Crystals of space group P3: effective electron mass, density and formation energy

The table below lists the effective electron mass, density and formation energy of 12 crystals of space group P3, all calculated with r2SCAN in VASP 6.6.1.

\begin{tabular}{lrrr}
\hline
crystal & electron mass (mₑ) & density (g/cm³) & formation energy (eV/atom) \\
\hline
Si3GeO8 & 0.607 & 2.44 & -2.71 \\
HfSi2GeO8 & 0.615 & 3.24 & -2.82 \\
SiSn3O8 & 0.495 & 3.28 & -1.80 \\
Si2GePbO8 & 0.865 & 3.54 & -2.06 \\
KNaTeO3 & 1.381 & 3.71 & -1.63 \\
K2SnBiAsS6 & 0.606 & 3.75 & -0.74 \\
Sc3Al3Ga3In2BN12 & 0.266 & 4.83 & -1.05 \\
Sc3Al3Ga2In3BN12 & 0.247 & 4.94 & -0.98 \\
Sc3Al3GaIn4BN12 & 0.217 & 5.06 & -0.94 \\
Tl2SnBiAsS6 & 0.410 & 5.58 & -0.41 \\
AlGa4InN6 & 0.190 & 5.89 & -0.74 \\
AlGaIn4N6 & 0.104 & 6.36 & -0.43 \\
\hline
\end{tabular}

As a rule, though not without exceptions, the crystals whose effective electron mass is larger are those whose density is lower. You can see an exception in KNaTeO3 and Si3GeO8: KNaTeO3 has the larger effective electron mass of the two, 1.381 mₑ compared with 0.607 mₑ, and still its density (3.71 g/cm³) is higher than that of Si3GeO8 (2.44 g/cm³). For the 5 crystals in the table that contain indium, the effective electron mass averages 0.205 mₑ. The other crystals have a mean effective electron mass of 0.711 mₑ.